### Maximum atomic spin moment and density of states near the Fermi level of films that contain cobalt

VASP 6.6.1 calculations with RPBE provided the maximum atomic spin moment and density of states near the Fermi level of the 6 films that contain cobalt in the table. Structural relaxation preceded these calculations and was performed with PBE.

| crystal | crystal structure | film | max. spin moment of an atom (μB) | DOS within 0.2 eV of the Fermi level (states/eV per atom) |
|---|---|---|---|---|
| SrCo2As2(101) | I4/mmm | 11.3 Å | 0.0 | 0.79 |
| CoCu2(001) | I4/mmm | 22.5 Å | 1.7 | 0.85 |
| CoAg(11-20) | WC type | 5.4 Å | 1.9 | 1.18 |
| Co2Rh(10-10) | CdI2 type | 11.3 Å | 2.0 | 1.29 |
| Co2PdPt(110) | Pmmm | 8.7 Å | 2.0 | 1.26 |
| CoRh(11-20) | WC type | 8.0 Å | 2.1 | 1.33 |

The maximum atomic spin moment ranges from 0.0 μB for SrCo2As2(101) to 2.1 μB for CoRh(11-20). The density of states near the Fermi level and the maximum atomic spin moment tend to increase together across the table.